Calculated maximum shift of a host atom and outward shift of the neighbours for point defects in crystals that contain yttrium

Below are the maximum shift of a host atom and outward shift of the neighbours for 10 point defects in crystals that contain yttrium. All values come from LDA calculations that I ran in the unnamed code.

| crystal | crystal structure | defect | max. shift of a host atom (Å) | mean outward shift of neighbours (Å) |
|---|---|---|---|---|
| YB6 | Pm-3m | Y vacancy, cell of 27 atoms | 0.01 | -0.009 |
| YIn3N4 | Pm-3m | N vacancy (next to 4 In and 2 Y), cell of 31 atoms | 0.06 | 0.029 |
| YIr2Si2 | I4/mmm | Si-on-Ir antisite, cell of 25 atoms | 0.06 | 0.058 |
| Y2O3 | R-3c | O vacancy, cell of 29 atoms | 0.09 | 0.057 |
| La3YO6 | Cm | Y-on-La antisite (site 2 of 3), cell of 30 atoms | 0.13 | -0.087 |
| Y2ScAlN4 | R-3m | Sc vacancy, cell of 31 atoms | 0.15 | 0.146 |
| Y2Ru2O7 | Fd-3m | O vacancy (next to 4 Y), cell of 43 atoms | 0.17 | 0.063 |
| YBiTeO2 | I4mm | Bi vacancy, cell of 24 atoms | 0.21 | 0.206 |
| YInCdO4 | R3m | In vacancy, cell of 27 atoms | 0.41 | 0.344 |
| YAl3O6 | R3 | Al vacancy (site 1 of 3), cell of 39 atoms | 0.65 | 0.162 |

The maximum shift of a host atom ranges from 0.01 Å for the Y vacancy in YB6 to 0.65 Å for the Al vacancy in YAl3O6. Sorting the table by maximum shift of a host atom puts most crystals in a similar order by outward shift of the neighbours, so a larger maximum shift of a host atom usually means a larger outward shift of the neighbours. An example against the trend: the Y-on-La antisite in La3YO6 has a larger maximum shift of a host atom than the Si-on-Ir antisite in YIr2Si2, 0.13 Å compared with 0.06 Å, and still a smaller outward shift of the neighbours, -0.087 Å compared with 0.058 Å. Taking only the 6 crystals that contain oxygen, I get a mean maximum shift of a host atom of 0.28 Å, compared with 0.07 Å for all other entries.